### Point defects in crystals that contain oxygen and their maximum atomic spin moment and maximum gap near the Fermi level

The table lists the maximum atomic spin moment and maximum gap near the Fermi level of 13 point defects in crystals that contain oxygen. All values were calculated with HSE06@PBE in GPAW. The geometries come from an earlier relaxation with PBEsol.

```
crystal,crystal structure,defect,max. spin moment of an atom (μB),max. gap near the Fermi level (eV)
CsBe2BO3F2,R32,"Cs interstitial, cell of 37 atoms",0.109,5.0
Si3GeO8,C2,"Sb-doped, cell of 24 atoms",0.190,2.8
SiGeSn2O8,C2,"Sb-doped, cell of 24 atoms",0.191,2.1
Li3PO4,P-43n,"Pb-doped, cell of 32 atoms",0.232,3.6
AlBiO3,R3c,"Sn-doped, cell of 40 atoms",0.266,1.3
ZrHfGe2O8,I-4,"N-doped, cell of 24 atoms",0.274,2.7
Si2GeO6,C2,16.7% N,0.296,2.8
SnSiO4,C222_1,"P-doped, cell of 24 atoms",0.324,2.5
MgZnO2,C2/m,"Ag-doped, cell of 36 atoms",0.370,1.7
SiO2,Ima2,"Si vacancy, cell of 47 atoms",0.560,3.6
Y2Si2O7,P2_1/c,25% Zr,0.582,5.3
ZrO2,P2_1/c,"Nb-doped, cell of 24 atoms",0.600,3.9
ZrHfO4,P2_1/m,"Hf vacancy, cell of 23 atoms",0.686,2.7
```

For these crystals, the maximum gap near the Fermi level and the maximum atomic spin moment appear unrelated.